I ran PET-MAD-S 1.6 calculations in UPET 0.3.1 for 16 crystals of space group P4/mmm that contain carbon, and the table gives the lattice parameter a and shear modulus that came out of them.

```
crystal	a (Å)	shear modulus (GPa)
TiNbC2	3.124	179.8
HfTiC2	3.188	176.6
Hf3TiC4	3.240	176.6
Hf2CN	3.244	166.9
TiNbCN	3.101	163.0
Zr2CN	3.292	158.6
TiVCN	2.964	148.7
ZrTaCN	3.196	147.5
TaNbC2	3.165	134.9
NbWC2	3.130	132.6
TaMoC2	3.121	120.6
HfWCN	3.119	119.6
In2CN	3.324	82.6
Lu6ZnGeC2	4.656	70.4
TaRuCN	3.064	67.6
Lu6ZnPbC2	4.714	66.2
```

There is no clear tendency linking the lattice parameters a and the shear moduli of these crystals.